Listed below are 7 crystals with the fluorite structure together with their Debye temperature and electron mean free path at 300 K. These quantities were computed at the r2SCAN level, and the unnamed code was used for all calculations.

```
crystal  elastic Debye temperature (K)  electron mean free path at 300 K (nm)
LaH2                             358.1                                    8.1
MoH2                             618.4                                    2.8
IrSn2                            220.1                                    8.9
ScH2                             805.6                                    8.6
ZnIn2                            172.6                                   11.3
PtSn2                            192.8                                   14.2
LuH2                             411.6                                   10.0
```

A higher Debye temperature is generally accompanied by a shorter electron mean free path at 300 K, although the trend is not strict. This tendency does not hold for ScH2 and LaH2. Although ScH2 has the higher Debye temperature of the two (805.6 K against 358.1 K), its electron mean free path at 300 K, 8.6 nm, is longer than that of LaH2, 8.1 nm. Of all entries, ScH2 shows the highest Debye temperature (805.6 K) and ZnIn2 the lowest (172.6 K).